**Surface energy and mean nearest-neighbour distance of films that contain arsenic**

Using MACE with MACE-MPA-0, we computed the surface energy and mean nearest-neighbour distance of 19 films that contain arsenic, and the table reports the results.

| crystal | crystal structure | film | surface energy (J/m²) | mean nearest-neighbour distance (Å) |
|---|---|---|---|---|
| Al3AsP2(11-20) | P3m1 | 9.9 Å | 0.766 | 2.36 |
| Cd2AsCl(11-20) | P3m1 | 4.5 Å | 0.076 | 2.58 |
| TaNbAsP(11-20) | P3m1 | 10.1 Å | 1.839 | 2.53 |
| GaInAsN(11-20) | P3m1 | 7.6 Å | 0.440 | 2.10 |
| AlInAs2(11-20) | R3m | 8.4 Å | 0.489 | 2.51 |
| Al2AsN(010) | Cm | 5.4 Å | 0.715 | 2.00 |
| Al4As3P(010) | Cm | 10.0 Å | 0.682 | 2.40 |
| Sr2Au2AsP(11-20) | P-6m2 | 11.0 Å | 0.757 | 2.73 |
| AlGa2As3(010) | Cm | 18.1 Å | 0.624 | 2.47 |
| AlInAsP(11-20) | P3m1 | 6.1 Å | 0.486 | 2.43 |
| Al2GaIn2As5(010) | Cm | 6.2 Å | 0.536 | 2.49 |
| Al2AsP(010) | Pmc2_1 | 13.6 Å | 0.634 | 2.39 |
| Ga4SbAsP2(11-20) | R3m | 6.1 Å | 0.534 | 2.40 |
| Ga2AsP(100) | C2/m | 13.1 Å | 0.714 | 2.37 |
| AlAs(110) | zinc blende | 10.0 Å | 0.656 | 2.45 |
| Ga3As2N(100) | Imm2 | 3.7 Å | 0.374 | 2.07 |
| AlInSbAs(11-20) | P3m1 | 6.5 Å | 0.424 | 2.55 |
| NbAs2(100) | C2/m | 8.1 Å | 1.403 | 2.64 |
| In5AsP4(11-20) | R3m | 8.5 Å | 0.524 | 2.55 |

The data give no clear sign that the mean nearest-neighbour distance depends on the surface energy. The highest surface energy in the table belongs to TaNbAsP(11-20) (1.839 J/m²), and the lowest to Cd2AsCl(11-20) (0.076 J/m²).